**Calculated mean nearest-neighbour distance and lattice parameter c of crystals of space group P-62m that contain nickel**

A table of 8 crystals of space group P-62m that contain nickel is given below, with the mean nearest-neighbour distance and lattice parameter c of each. These quantities were computed with PBE, and SIESTA was used for the calculations.

| crystal | mean nearest-neighbour distance (Å) | c (Å) |
|---|---|---|
| LiLaNi | 2.79 | 4.07 |
| ZrAlNi | 2.58 | 3.57 |
| NiPdSi | 2.39 | 3.51 |
| Ni6Sn2P | 2.35 | 3.27 |
| Ni6Sn2B | 2.29 | 3.07 |
| Ni6Sn2C | 2.28 | 3.01 |
| AlNi6Sn2 | 2.47 | 2.89 |
| Ni6Si2B | 2.24 | 2.86 |

As a rule, crystals with a larger lattice parameter c are seen to have a larger mean nearest-neighbour distance as well, although there are exceptions. An exception to this tendency is formed by Ni6Sn2P and AlNi6Sn2. The lattice parameter c of Ni6Sn2P is larger (3.27 Å against 2.89 Å), yet its mean nearest-neighbour distance (2.35 Å) is smaller than that of AlNi6Sn2 (2.47 Å).